Computed maximum zone-centre phonon frequency without LO shift and volume per atom across crystals that contain tin

Below are 13 crystals that contain tin with their maximum zone-centre phonon frequency without LO shift and volume per atom, each calculated in MACE using MACE-MPA-0.

```
crystal,structure,"max. phonon at Γ, no LO shift (cm⁻¹)",volume per atom (Å³)
Sr3SnSe,P3m1,159.81,39.7
Zr3Ge4Sn,P-43m,178.72,29.5
ZnSnSeS,R3m,271.08,28.5
NiSn8Sb,C222,157.62,26.2
Ga3Sn,Cm,184.86,22.9
CuAuSnBi,P3m1,167.93,22.8
LiMgSn,P6_3/mmc,271.78,22.1
Ni3AuSn4,C2/m,219.90,19.1
Ni4Pt4Ge3Sn5,Pm,219.26,18.0
HfSnO3,P4mm,542.09,14.7
Sr7CaSn8O24,Pm-3m,780.72,13.8
LaAlSnPbO6,F-43m,750.61,12.5
HgSnH2O4,Pmc2_1,2866.88,11.5
```

A larger volume per atom mostly comes with a lower maximum zone-centre phonon frequency without LO shift. Exceptions exist, among them ZnSnSeS and CuAuSnBi. The volume per atom of ZnSnSeS is larger (28.5 Å³ versus 22.8 Å³), while its maximum zone-centre phonon frequency without LO shift is higher (271.08 cm⁻¹ versus 167.93 cm⁻¹). The volume per atom is largest for Sr3SnSe, at 39.7 Å³, and smallest for HgSnH2O4, at 11.5 Å³.